### Computed lattice parameter a and band gap for crystals of space group P3m1 that contain nitrogen

Calculated values of lattice parameter a and band gap for 14 crystals of space group P3m1 that contain nitrogen are collected in the table. The calculations used revPBE in SIESTA 5.4.2. Only the formula is needed for the mean atomic mass, so this column is not a calculated result.

```
crystal    mean atomic mass (u)  a (Å)  band gap (eV)
ZnSnN2                    53.03   3.46          0.000
ZnGeN2                    41.51   3.25          0.000
Al3AsPN                   33.47   3.72          0.000
TaNbN2                    75.47   3.18          0.000
ZrHfN2                    74.43   3.19          0.000
GaInN2                    53.14   3.44          0.179
AlGaIn2N4                 47.80   3.40          0.554
ZnSiN2                    30.37   3.09          0.615
Y3GaN4                    49.06   3.80          0.824
YAlN2                     35.98   3.51          1.729
ScGaN2                    35.67   3.41          2.079
GaAlN2                    31.18   3.19          2.718
ScAlN2                    24.99   3.35          3.171
GaAl3N4                   25.84   3.16          3.208
```

No clear link between the mean atomic mass and the lattice parameter a can be seen here. With 3.80 Å, Y3GaN4 has the largest lattice parameter a in the table, while ZnSiN2 has the smallest, 3.09 Å. In the series ZnSiN2 3.09 Å, ZnGeN2 3.25 Å, ZnSnN2 3.46 Å, one element is replaced by the next one down its group each time, and the lattice parameter a increases at each step.